For 10 crystals that contain boron we compute the density, band gap, mean nearest-neighbour distance and density of states near the Fermi level with r2SCAN+rVV10 in VASP. The table gives the values.

```
crystal   structure  density (g/cm³)  band gap (eV)  mean nearest-neighbour distance (Å)  DOS within 0.2 eV of the Fermi level (states/eV per atom)
LuB6          Pm-3m              5.9           0.00                               1.8066                                                      0.113
YB6           Pm-3m              3.7           0.00                               1.8203                                                      0.117
InB2SbN2       P3m1              6.6           0.00                               1.8751                                                      0.123
AlBP2         P-3m1              3.0           0.00                               2.1811                                                      0.255
GaBP2         P-3m1              4.1           0.00                               2.1885                                                      0.281
BAs       NiAs type              5.7           0.00                               2.3148                                                      0.295
GaBSb2         Aem2              6.3           0.00                               2.3684                                                      0.296
GaBSbAs         R3m              5.9           0.00                               2.2510                                                      0.333
FeCoB2       P2_1/m              7.3           0.00                               1.9452                                                      0.469
Sc3BBi        Pm-3m              5.8           0.00                               2.5286                                                      0.515
```

The mean nearest-neighbour distance spans from 1.8066 Å for LuB6 to 2.5286 Å for Sc3BBi. The density of states near the Fermi level and the mean nearest-neighbour distance tend to move together: where the density of states near the Fermi level is higher, the mean nearest-neighbour distance is usually larger too. A case that does not fit is the comparison of FeCoB2 (density of states near the Fermi level 0.469 states/eV per atom, mean nearest-neighbour distance 1.9452 Å) with BAs (density of states near the Fermi level 0.295 states/eV per atom, mean nearest-neighbour distance 2.3148 Å), where the higher density of states near the Fermi level is accompanied by a smaller mean nearest-neighbour distance.